**The transverse speed of sound and elastic constant C33 of crystals that contain nitrogen**

The following table gives the transverse speed of sound and elastic constant C33 of 12 crystals that contain nitrogen. Every value in it was calculated with HSE06 in the unnamed code.

\begin{tabular}{lrrr}
\hline
crystal & structure & transverse speed of sound (km/s) & C33 (GPa) \\
\hline
VN & WC type & 6.800 & 1054.6 \\
V3MoN4 & P-6m2 & 6.368 & 1013.4 \\
Ti3MoN4 & P-6m2 & 5.595 & 868.5 \\
Zr3C2N & I4/mmm & 5.348 & 530.4 \\
VMo2N3 & R32 & 5.255 & 872.4 \\
Cr2N & P-31m & 4.696 & 435.8 \\
Nb6CN2 & P-31m & 4.037 & 470.8 \\
LuTaN2 & P6\_3/mmc & 3.822 & 573.3 \\
ZrHf3N4 & P4/mmm & 3.647 & 582.4 \\
MgHfN2 & P3m1 & 3.150 & 379.1 \\
Hf2AlN & R-3m & 3.070 & 261.8 \\
CdWN2 & P6\_3/mmc & 2.877 & 380.6 \\
\hline
\end{tabular}

The transverse speed of sound ranges from 2.877 km/s for CdWN2 up to 6.800 km/s for VN. As a rough rule, the higher the transverse speed of sound, the higher the elastic constant C33, with some exceptions. Compare Cr2N and ZrHf3N4. The transverse speed of sound is 4.696 km/s for Cr2N and 3.647 km/s for ZrHf3N4, the elastic constant C33 435.8 GPa and 582.4 GPa. Here the crystal with the higher transverse speed of sound has the lower elastic constant C33, contrary to the trend. Of the crystals in the table, 3 contain vanadium. Their mean transverse speed of sound is 6.141 km/s, against 4.027 km/s for the remaining ones. The transverse speed of sound hardly separates Zr3C2N from VMo2N3, at 5.348 km/s and 5.255 km/s, while the elastic constant C33 does, at 530.4 GPa and 872.4 GPa.